### Calculated maximum atomic spin moment, degree of spin polarisation near the Fermi level and density of states near the Fermi level of crystals of space group P4/mmm that contain cobalt

The table below lists the maximum atomic spin moment, degree of spin polarisation near the Fermi level and density of states near the Fermi level of 12 crystals of space group P4/mmm that contain cobalt, all calculated with r2SCAN in VASP 6.6.1. The crystal structures had been relaxed beforehand with PBEsol.

| crystal | max. spin moment of an atom (μB) | degree of spin polarisation (%) | DOS within 0.2 eV of the Fermi level (states/eV per atom) |
|---|---|---|---|
| Co5Si3Ge2 | 0.89 | 12.8 | 0.314 |
| CoNiO2 | 2.55 | 36.5 | 0.374 |
| Mn4Al5Co | 2.68 | 31.3 | 0.405 |
| Fe5Co4Pt | 3.11 | 44.0 | 0.439 |
| Y2CoAg | 1.36 | 20.8 | 0.585 |
| Fe5CoCuPt | 3.01 | 52.5 | 0.600 |
| Fe6CoGe | 2.61 | 42.3 | 0.604 |
| AlFe3Co2 | 2.94 | 56.4 | 0.658 |
| FeCo2Pd | 3.07 | 65.4 | 0.716 |
| CoPtW6 | 1.30 | 16.3 | 0.754 |
| Fe2Co5Ni | 2.75 | 71.8 | 0.855 |
| CoNi6Cu | 2.02 | 65.9 | 0.892 |

As a general tendency, where the degree of spin polarisation near the Fermi level is higher, the density of states near the Fermi level is higher too. Compare Fe5Co4Pt with CoPtW6. The degree of spin polarisation near the Fermi level of Fe5Co4Pt is higher (44.0 % against 16.3 %), while its density of states near the Fermi level is lower (0.439 states/eV per atom against 0.754 states/eV per atom).